# Crystals that contain chlorine: band gaps

Calculations with PBE+rVV10L in VASP gave the band gaps listed here. The table holds 6 crystals that contain chlorine. These calculations start from structures relaxed with PBE+D3(BJ). Mean atomic mass comes from the formula alone. No calculation is needed. Not all of these crystals need to exist in practice. Calculations like these do not settle that, and some are only on paper.

```
crystal     structure  mean atomic mass (u)  band gap (eV)
ZrTiN2Cl2        Pmm2                    40           1.01
VInN2Cl2           Cm                    44           1.36
LuCuCl2F2        P4mm                    58           0.58
ScTaSb2Cl2       P2/m                    90           0.00
Sb2AsI2Cl      Pmc2_1                   101           0.38
BiSb2I2Cl      Pmc2_1                   124           0.00
```

3 crystals here contain antimony. Their mean band gap is 0.13 eV. For the others, it is 0.98 eV. As a rule, a larger band gap comes with a lower mean atomic mass. The rule is not strict. Compare VInN2Cl2 with ZrTiN2Cl2. VInN2Cl2 has the larger band gap: 1.36 eV against 1.01 eV. Its mean atomic mass is higher, though: 44 u against 40 u.